## Band gap, refractive index at 193 nm and extinction coefficient at 589 nm of crystals of space group Pm from calculation

We calculated the band gap, refractive index at 193 nm and extinction coefficient at 589 nm of 6 crystals of space group Pm with TASK as implemented in VASP, and the table that follows reports the values obtained. All calculations start from crystal structures that had been relaxed beforehand with r2SCAN. No calculation was needed for the mean atomic mass, which is obtained directly from the chemical formula.

\begin{tabular}{lrrrr}
\hline
crystal & mean atomic mass (u) & band gap (eV) & refractive index at 193 nm & extinction coefficient at 589 nm \\
\hline
AlGa4In3Sb8 & 102 & 0.185 & 1.20 & 0.5 \\
Si3Sn3P8 & 49 & 0.000 & 1.74 & 0.7 \\
AlGa4In3As8 & 78 & 0.839 & 1.96 & 0.2 \\
AlGa4In3P8 & 56 & 1.842 & 2.10 & 0.0 \\
Si3Sn3N8 & 39 & 2.645 & 2.18 & 0.0 \\
AlGa4In3N8 & 48 & 1.728 & 2.43 & 0.2 \\
\hline
\end{tabular}

The band gap and the extinction coefficient at 589 nm broadly move in opposite directions, so that crystals whose band gap is larger usually have a lower extinction coefficient at 589 nm.